### Calculated effective hole mass and effective electron mass of crystals of three elements

The following table gives the calculated effective hole mass and effective electron mass of 13 crystals of three elements. The calculations were carried out with LDA in PySCF. The geometries had been obtained in advance by relaxation with rev-vdW-DF2. No calculation enters the mean atomic mass, which is fixed by the formula of each crystal.

```
crystal           hole mass (mₑ)  electron mass (mₑ)  mean atomic mass (u)
B2PN (P-6m2)                0.11                 0.3                    17
Pb4Se3S (Pmm2)              0.17                 0.1                   137
GeSnSe2 (P2_1/m)            0.23                 0.2                    87
W2Te3Se (P-6m2)             0.51                 0.4                   138
W3TeS5 (Cm)                 0.75                 0.5                    93
LiPO2 (P4mm)                0.82                 0.6                    17
W2TeSe3 (P-3m1)             0.94                 0.6                   122
LiSbO2 (P4mm)               0.94                 1.1                    40
W3Te5S (Cm)                 1.08                 0.9                   136
CdPbBr4 (P2/m)              1.19                 0.6                   107
Mo2Te3Se (P3m1)             1.38                 0.5                   109
CaSnCl4 (P4/nmm)            1.44                 0.6                    50
CaPbCl4 (P4/nmm)            1.77                 0.6                    65
```

At one end of the range lies CaPbCl4, with an effective hole mass of 1.77 mₑ, and at the other end lies B2PN, with an effective hole mass of 0.11 mₑ. In general, a larger effective electron mass is accompanied by a larger effective hole mass, although the relation is not strict. Comparison of LiSbO2 with CaSnCl4 shows a departure from this pattern. The effective electron mass of LiSbO2 is larger (1.1 mₑ compared with 0.6 mₑ), whereas its effective hole mass is smaller (0.94 mₑ compared with 1.44 mₑ). Another deviation is observed for LiPO2 and Mo2Te3Se. Of the two, the larger effective electron mass belongs to LiPO2, at 0.6 mₑ against 0.5 mₑ, whereas the effective hole mass of LiPO2 is smaller, at 0.82 mₑ against 1.38 mₑ.